Each of the 6 crystals of space group Fmm2 that contain sulfur in the table was calculated with PET-OMAD-S in UPET 0.3.1, and the columns give the minimum optical phonon frequency, lattice parameter a and lattice parameter b that came out.

| crystal | min. optical phonon at Γ (cm⁻¹) | a (Å) | b (Å) |
|---|---|---|---|
| Li3PSe2S2 | 62 | 8.0402 | 8.06 |
| In4Te2SeS | -28 | 6.9059 | 11.45 |
| Pb2Se3S | -53 | 7.6559 | 8.90 |
| Sn2Se3S | -89 | 7.3016 | 8.85 |
| Ge2Se3S | -105 | 6.8346 | 8.49 |
| Si2Se3S | -169 | 6.3329 | 8.43 |

The largest lattice parameter a belongs to Li3PSe2S2 (8.0402 Å), the smallest lattice parameter a to Si2Se3S (6.3329 Å). If you compare two crystals from the table, the one with the higher minimum optical phonon frequency usually also has the larger lattice parameter a. An example that breaks the trend is In4Te2SeS, which has a higher minimum optical phonon frequency than Pb2Se3S (-28 cm⁻¹ and -53 cm⁻¹) but a lattice parameter a that is smaller (6.9059 Å and 7.6559 Å). The series Si2Se3S 6.3329 Å, Ge2Se3S 6.8346 Å, Sn2Se3S 7.3016 Å, Pb2Se3S 7.6559 Å replaces one element by the one below it in its group, and the lattice parameter a goes up every time. A word on the phonon table for those new to it: negative frequencies are how imaginary ones are written, and any structure that has them is not stable in this form.